Calculated effective electron masses for crystals of space group Fm-3m that contain oxygen

For 17 crystals of space group Fm-3m that contain oxygen, the effective electron masses given below were obtained from PBE calculations performed in CP2K 2026.2. Before these calculations, all structures were relaxed with PBEsol. Mean atomic masses were determined from the formulas and are not computed results. Not all of these crystals are necessarily accessible. Calculations of this kind do not decide the question, and some crystals exist only on paper.

```
crystal    electron mass (mₑ)  mean atomic mass (u)
Mg2ZrPbO6                0.23                  44.3
ZrSn2PbO6                0.25                  63.2
ZrSnPb2O6                0.27                  72.0
ScTaGe2O6                0.28                  46.7
Ba2TiPbO6                0.36                  62.6
Ba2TiSnO6                0.46                  53.7
LaYSc2O6                 0.51                  41.4
BaCaTi2O6                0.55                  36.9
Ba2ZrTiO6                0.58                  51.0
SrTi2SnO6                0.58                  39.8
Ba2YNbO6                 0.62                  55.2
Ba2HfTiO6                0.62                  59.7
Ca6HfO8                  0.66                  36.5
Ca6ZrO8                  0.69                  30.6
LaScAl2O6                0.70                  33.4
Sr2CaMoO6                0.82                  40.7
Ca6TiO8                  1.31                  27.8
```

The effective electron mass of Ca6TiO8, 1.31 mₑ, is the largest effective electron mass in the set. At the other end lies Mg2ZrPbO6, with 0.23 mₑ. Across the table, effective electron mass and mean atomic mass tend to run in opposite directions: crystals with a larger effective electron mass mostly have a lower mean atomic mass. The tendency does not hold for Ba2HfTiO6 relative to Mg2ZrPbO6: with 0.62 mₑ against 0.23 mₑ, Ba2HfTiO6 has the larger effective electron mass, but its mean atomic mass of 59.7 u is higher than that of Mg2ZrPbO6, 44.3 u. For the 4 crystals that contain lead, the effective electron mass averages 0.28 mₑ. The other crystals average 0.64 mₑ.